Calculations with PET-OMAD-S in UPET gave the volume per atom, Young's modulus and bulk modulus of 7 crystals that contain arsenic. These values are collected in the table. The mean atomic mass comes from the formula alone. No calculation is needed for it.

| crystal | volume per atom (Å³) | mean atomic mass (u) | Young's modulus (GPa) | bulk modulus (GPa) |
|---|---|---|---|---|
| Ta4Nb2AsPC4 (Cm) | 14.0 | 89 | 195 | 212.26 |
| BaFe2As2 (I4/mmm) | 18.9 | 80 | 102 | 76.27 |
| AlGa3As2P2 (Pm) | 21.4 | 56 | 102 | 71.73 |
| Al2AsP (Ima2) | 21.6 | 40 | 99 | 75.90 |
| AlAs (P4_2/mnm) | 24.0 | 51 | 46 | 61.87 |
| Sr3Zn6Sb5As (P31m) | 25.6 | 89 | 43 | 48.50 |
| Al5In2Sb2As5 (R3m) | 25.9 | 70 | 65 | 56.53 |

- The Young's modulus is highest for Ta4Nb2AsPC4 and lowest for Sr3Zn6Sb5As. The values are 195 GPa and 43 GPa.
- The bulk modulus tends to follow the Young's modulus. It is mostly higher where the Young's modulus is higher.
- AlGa3As2P2 and Al2AsP break the tendency. With 102 GPa, the Young's modulus of AlGa3As2P2 is higher than the 99 GPa of Al2AsP. Its bulk modulus, 71.73 GPa, is lower than the 75.90 GPa of Al2AsP.
- 3 crystals in the table contain phosphorus. Their mean Young's modulus is 132 GPa. The others average 64 GPa.